Below are 11 films with (110) faces. The columns give their electron affinity and band gap. These values come from PBEsol calculations in VASP 6.6.1.

| crystal | crystal structure | film | electron affinity (eV) | band gap (eV) |
|---|---|---|---|---|
| Cs2RbI3(110) | I4/mmm | 3.8 Å | 1.498 | 3.9 |
| SrSe(110) | rock salt | 19.7 Å | 2.451 | 1.7 |
| MgO(110) | – | 12 Å, Mg at the surface | 2.541 | 2.1 |
| Si3Ge2(110) | C2/m | 7.7 Å, H-capped | 3.385 | 1.4 |
| LiAlH4(110) | P-43m | 14.2 Å | 3.475 | 3.3 |
| ZrCoBi(110) | half-Heusler | 4.3 Å | 3.807 | 0.2 |
| NbGaO4(110) | C2/m | 10.8 Å | 3.829 | 3.4 |
| InAs(110) | zinc blende | 15.1 Å | 4.395 | 0.5 |
| Mg3ZnO4(110) | – | 12 Å, Zn at the surface | 4.492 | 1.3 |
| InN(110) | – | 11 Å, In at the surface | 4.859 | 0.4 |
| BAs(110) | – | 14 Å, As at the surface | 4.872 | 0.2 |

BAs(110) has the largest electron affinity in the table, at 4.872 eV. Cs2RbI3(110) has the smallest, at 1.498 eV. The electron affinity mostly falls as the band gap grows. A few crystals may break this pattern. Compare NbGaO4(110) with SrSe(110). The band gap is larger for NbGaO4(110), at 3.4 eV against 1.7 eV. The electron affinity of NbGaO4(110), 3.829 eV, is nevertheless larger than that of SrSe(110), 2.451 eV. Another exception follows from Mg3ZnO4(110) and ZrCoBi(110). For Mg3ZnO4(110), the band gap is 1.3 eV. For ZrCoBi(110), it is 0.2 eV. So Mg3ZnO4(110) has the larger band gap. The electron affinity of Mg3ZnO4(110), however, is larger: 4.492 eV against 3.807 eV.